Listed below are 15 films that contain zinc together with their ionisation energy and minimum direct gap. These values were obtained from calculations with PW91 performed in GPAW 26.7.0. The calculations used structures that had previously been relaxed with PBEsol.

| crystal | crystal structure | film | ionisation energy (eV) | minimum direct gap (eV) |
|---|---|---|---|---|
| Zn2Si2Sb2AsP(11-20) | – | 8 Å, P at the surface | 5.0 | 0.65 |
| MgZn2CdO4(010) | – | 11 Å, Cd at the surface | 5.1 | 0.68 |
| ZnO(10-10) | wurtzite | 11.2 Å | 5.9 | 0.95 |
| ZnHgSeS(11-20) | R3m | 8.1 Å | 5.8 | 1.27 |
| ZnHgSe2(11-20) | P3m1 | 8.3 Å | 5.7 | 1.29 |
| ZnCdHgSe3(11-20) | P3m1 | 6.3 Å | 5.6 | 1.30 |
| MgZnNF(11-20) | P-6m2 | 5.3 Å | 4.6 | 1.54 |
| ZnCd2Te3(11-20) | P3m1 | 9.0 Å | 5.3 | 1.65 |
| Zn6Te5Se(100) | C2 | 12.7 Å | 5.2 | 1.68 |
| ZnP2(001) | P4_12_12 | 9.2 Å | 5.1 | 1.69 |
| MgZnO2(010) | – | 11 Å, Mg at the surface | 5.3 | 1.74 |
| ZnCdSe2(11-20) | P3m1 | 8.3 Å | 5.9 | 1.79 |
| Zn2TeSe(11-20) | P3m1 | 8.3 Å | 5.5 | 2.03 |
| Zn2SeS(11-20) | R3m | 7.8 Å | 5.9 | 2.21 |
| MgZn2SnO4(010) | – | 11 Å, Sn at the surface | 5.4 | 2.41 |

Among the crystals in the table, 7 contain selenium. Their mean ionisation energy was 5.7 eV, while that of the others was 5.2 eV. No clear relation between the minimum direct gap and the ionisation energy was evident in this table.